**Calculated minimum direct gaps for crystals that contain phosphorus**

Below are minimum direct gaps of 15 crystals that contain phosphorus. We calculated them with GPAW with local orbitals at the LDA level. The geometries come from an earlier relaxation with PBEsol. Note on the mass column: these values come from the formulas, not from the calculations.

| crystal | structure | mean atomic mass (u) | minimum direct gap (eV) |
|---|---|---|---|
| BPO4 | I-4 | 17.63 | 7.916 |
| LiMgP | half-Heusler | 20.74 | 2.346 |
| Li5PS4Cl2 | Amm2 | 22.07 | 2.690 |
| CaBe2P2 | P-3m1 | 24.01 | 1.348 |
| GaPO4 | I-4 | 27.45 | 5.205 |
| Mg2PCl | P-6m2 | 28.76 | 0.896 |
| Ba2SrP2O8 | R-3m | 42.48 | 5.377 |
| AlGa2P3 | P3m1 | 43.23 | 1.743 |
| Al3Ga2InP6 | Pm | 43.42 | 1.440 |
| CaZn2P2 | P-3m1 | 46.56 | 0.979 |
| SrPb2P2O8 | R-3m | 53.23 | 3.847 |
| Ga2InP3 | P3m1 | 57.86 | 0.798 |
| CaCd2P2 | P-3m1 | 65.37 | 0.812 |
| InP | zinc blende | 72.90 | 0.468 |
| BaSrPI | R3m | 95.71 | 1.321 |

Where the minimum direct gap is larger, the mean atomic mass is usually lower. SrPb2P2O8 and CaBe2P2 go against this tendency. SrPb2P2O8 has the larger minimum direct gap (3.847 eV against 1.348 eV), but its mean atomic mass is higher (53.23 u against 24.01 u). The largest minimum direct gap in the table belongs to BPO4, at 7.916 eV. The smallest belongs to InP, at 0.468 eV.

Calculations like these do not show which crystals can be made. A few of the crystals listed exist only on paper.